**Density, longitudinal speed of sound, transverse speed of sound and minimum optical phonon frequency of crystals of three elements**

We ran PBE calculations in SIESTA for 7 crystals of three elements. The table shows the resulting density, longitudinal speed of sound, transverse speed of sound and minimum optical phonon frequency.

| crystal | structure | density (g/cm³) | longitudinal speed of sound (km/s) | transverse speed of sound (km/s) | min. optical phonon at Γ (cm⁻¹) |
|---|---|---|---|---|---|
| CuSnP2 | I-42d | 4.6 | 4.600 | 2.090 | 87 |
| CdPtCl6 | R-3 | 4.7 | 3.518 | 1.817 | 68 |
| Mg3Cu2O5 | I4/mmm | 4.8 | 7.537 | 4.319 | 114 |
| MgZnO2 | R-3m | 5.1 | 7.723 | 4.396 | 183 |
| MgCuSn | half-Heusler | 5.6 | 4.600 | 2.600 | 171 |
| HfCuN2 | P3m1 | 9.3 | 5.382 | 2.638 | 83 |
| Hf2CN | P4/mmm | 13.0 | 6.288 | 3.873 | 151 |

- A higher transverse speed of sound mostly goes with a higher minimum optical phonon frequency here.
- The tendency does not hold for Mg3Cu2O5 compared with MgCuSn. Mg3Cu2O5 has the higher transverse speed of sound, 4.319 km/s against 2.600 km/s. Its minimum optical phonon frequency of 114 cm⁻¹ is still lower than the 171 cm⁻¹ of MgCuSn.
- 3 crystals in the table contain magnesium. Their mean minimum optical phonon frequency is 156 cm⁻¹, compared with 97 cm⁻¹ for the remaining ones.